For this exercise we took 19 crystals that contain boron and calculated their maximum zone-centre phonon frequency without LO shift, minimum optical phonon frequency and volume per atom with r2SCAN, using the unnamed plane-wave code. The results are in the table.

```
crystal,structure,"max. phonon at Γ, no LO shift (cm⁻¹)",min. optical phonon at Γ (cm⁻¹),volume per atom (Å³)
GaB4AsP4,R3m,776.27,87.9,13.6
Ga3B2P5,R3m,759.25,68.9,16.7
CrBO3,R-3c,1261.13,274.9,8.7
TaB,Cmcm,601.63,167.5,11.2
Ti2AlB,P6_3/mmc,620.28,87.6,15.0
ScBO3,R-3c,1235.38,187.6,10.0
Al2GaBN4,Pm,923.91,-172.3,9.5
Ge2B13,R-3m,971.60,-237.8,9.3
GaBSb2,R3m,554.95,61.1,23.3
TlCu2BSe4,I-4,509.07,52.5,21.1
AlB3P4,P-43m,706.31,229.5,13.9
LaAg3B2,P6/mmm,410.02,85.7,16.0
InCu2BSe4,I-4,518.15,59.8,20.6
BP,wurtzite,815.11,224.1,11.7
WB4,Immm,862.56,299.1,8.5
HfVB2,P4/mmm,724.95,192.1,11.9
LaB2,I4/mmm,1121.14,124.2,19.3
MoB2,P6/mmm,867.36,285.4,8.7
LaB6,Pm-3m,1257.77,191.0,10.2
```

Looking down the maximum zone-centre phonon frequency without LO shift column, we found the largest value for CrBO3 (1261.13 cm⁻¹) and the smallest for LaAg3B2 (410.02 cm⁻¹). Next we compared the maximum zone-centre phonon frequency without LO shift with the volume per atom. Crystals with a higher maximum zone-centre phonon frequency without LO shift mostly had a smaller volume per atom, though not in every case. The trend did not hold for every pair. LaB2 had the higher maximum zone-centre phonon frequency without LO shift (1121.14 cm⁻¹ against 601.63 cm⁻¹), yet its volume per atom (19.3 Å³) was larger than that of TaB (11.2 Å³). We listed imaginary frequencies as negative numbers in this table. Wherever one appeared, the structure was not stable in the form we had computed.